13 tellurium vacancies listed. Their gap between filled and empty levels and maximum shift of a host atom were calculated with PBE, run in the unnamed code.

\begin{tabular}{lrrrr}
\hline
crystal & crystal structure & defect & gap between filled and empty levels (eV) & max. shift of a host atom (Å) \\
\hline
Zn4Cd2Te3S3 & Cm & Te vacancy (site 1 of 3), cell of 35 atoms & 1.071 & 1.205 \\
MgCd3HgTe5 & Imm2 & Te vacancy (site 3 of 5), cell of 29 atoms & 0.891 & 0.903 \\
ZnCdTe2 & R3m & Te vacancy (next to 3 Cd and 1 Zn), cell of 27 atoms & 1.172 & 0.773 \\
ZrGeTe4 & Cmc2\_1 & Te vacancy (site 1 of 4), cell of 35 atoms & 0.574 & 0.654 \\
Li2ZrTeO6 & R3 & Te vacancy, cell of 39 atoms & 0.336 & 0.575 \\
ZrTiTe2Se2 & – & Te vacancy (next to 2 Ti and 1 Zr), sheet, cell of 35 atoms & 0.000 & 0.387 \\
Cs2MnTe2 & Ibam & Te vacancy, cell of 29 atoms & 0.848 & 0.345 \\
Sc3BiTe3Se2S & – & Te vacancy (next to 3 Sc), sheet, cell of 19 atoms & 0.000 & 0.286 \\
ZrTe5 & – & Te vacancy (next to 4 Te and 2 Zr), sheet, cell of 35 atoms & 0.000 & 0.165 \\
MgTe & rock salt & Te vacancy, cell of 53 atoms & 0.000 & 0.161 \\
CdPb5Te6 & C2/m & Te vacancy (next to 6 Pb), cell of 23 atoms & 0.065 & 0.150 \\
Zr3Te2S & R32 & Te vacancy, cell of 23 atoms & 0.000 & 0.102 \\
Cs3TeF & Pm-3m & Te vacancy, cell of 34 atoms & 0.502 & 0.100 \\
\hline
\end{tabular}

For maximum shift of a host atom, the Te vacancy in Zn4Cd2Te3S3 is at the top with 1.205 Å and the Te vacancy in Cs3TeF at the bottom with 0.100 Å. Trend: larger gap between filled and empty levels, larger maximum shift of a host atom. It holds for most rows, not all. One case that does not fit: the Te vacancy in Cs3TeF against the Te vacancy in ZrTiTe2Se2. The gap between filled and empty levels of the Te vacancy in Cs3TeF is larger (0.502 eV against 0.000 eV). Its maximum shift of a host atom is smaller (0.100 Å against 0.387 Å). Another exception: the Te vacancy in CdPb5Te6 against the Te vacancy in Sc3BiTe3Se2S. The gap between filled and empty levels of the Te vacancy in CdPb5Te6 is larger, 0.065 eV against 0.000 eV. Its maximum shift of a host atom is still smaller, 0.150 Å against 0.286 Å. The 4 crystals that contain cadmium average 0.758 Å in maximum shift of a host atom. The others average 0.308 Å.